For 12 crystals of four elements, I calculated density and volume per atom with MACE-MPA-0 in MACE, and the table collects them. Mean atomic mass in the table comes from the formula, not from the calculations.

| crystal | structure | density (g/cm³) | volume per atom (Å³) | mean atomic mass (u) |
|---|---|---|---|---|
| ScTaCO | P-6m2 | 9.3 | 11.30 | 63.48 |
| HfTiMoN3 | I4mm | 9.4 | 10.72 | 60.72 |
| Ba2Hf3PbO9 | P4/mmm | 8.7 | 14.71 | 77.42 |
| Sc2GaInSe6 | R3 | 5.1 | 24.41 | 74.83 |
| HfTaNb2C4 | C2/m | 10.6 | 11.61 | 74.16 |
| HfTiCN | P-6m2 | 9.4 | 11.15 | 63.09 |
| Al3In2As4P | Cm | 4.3 | 25.01 | 64.12 |
| AlGa3In2N6 | P31m | 6.0 | 12.79 | 45.82 |
| ZnSiAsP | I2_12_12_1 | 4.0 | 20.86 | 49.84 |
| KScSn2O6 | Amm2 | 5.0 | 13.85 | 41.75 |
| GaInBi2S6 | P-6m2 | 5.2 | 25.24 | 79.49 |
| Zn2Cd2HgS5 | R3m | 5.0 | 23.95 | 71.65 |

Crystals with a higher density mostly have a smaller volume per atom, though not in every case. Against the tendency, GaInBi2S6 and ZnSiAsP stand the other way round in volume per atom: GaInBi2S6 has the higher density (5.2 g/cm³ vs. 4.0 g/cm³), but a volume per atom of 25.24 Å³, which is larger than 20.86 Å³. It may look odd that GaInBi2S6 is denser than ZnSiAsP when its volume per atom is larger. The explanation is the heavier atoms of GaInBi2S6, 79.49 u on average against 49.84 u, and density is just that mass divided by the volume per atom. The highest density in the table belongs to HfTaNb2C4 at 10.6 g/cm³, and the lowest to ZnSiAsP at 4.0 g/cm³. Whether every crystal here can be made is not something these calculations show. Some are known only on paper.